This section collects mean nearest-neighbour distance and density of states near the Fermi level for 12 crystals that contain gallium. The values are results of PBEsol calculations carried out with VASP 6.6.1. The mean atomic mass requires no calculation of the crystal. It is obtained from the formula alone.

```
crystal	structure	mean nearest-neighbour distance (Å)	DOS within 0.2 eV of the Fermi level (states/eV per atom)	mean atomic mass (u)
AlGa3PN3	Cm	2.00	0.0	38.6
Ga4SbPN2	I-42m	2.15	0.2	57.5
Ga4InAs2N3	R3m	2.06	0.1	58.6
Mn3Ga	I4/mmm	2.54	0.9	58.6
TiGa5Cu2	I4/mmm	2.61	0.3	65.4
GaInAs2	R-3m	2.70	0.5	83.6
GaAu2Si2B	P-6m2	2.41	0.2	88.4
Ga4Sb3As	P-43m	2.55	0.0	89.9
TaMnGa2	Cmmm	2.66	0.6	93.8
Ga2In2Sb3P	R3m	2.62	0.1	95.7
Ga2In2Sb3As	Pm	2.63	0.1	101.2
GaBi	zinc blende	2.74	0.1	139.4
```

When the crystals are compared pairwise, the one with the higher mean atomic mass mostly has the larger mean nearest-neighbour distance too. An exception is found in Ga2In2Sb3P and GaInAs2. The mean atomic mass is 95.7 u for Ga2In2Sb3P and 83.6 u for GaInAs2, so Ga2In2Sb3P has the higher mean atomic mass, while its mean nearest-neighbour distance, 2.62 Å, is smaller than that of GaInAs2, 2.70 Å. A further exception appears for GaAu2Si2B and TiGa5Cu2. Here GaAu2Si2B has a higher mean atomic mass, 88.4 u compared with 65.4 u, but a mean nearest-neighbour distance that is smaller, 2.41 Å compared with 2.61 Å. The largest mean nearest-neighbour distance in the table belongs to GaBi, at 2.74 Å, and the smallest to AlGa3PN3, at 2.00 Å.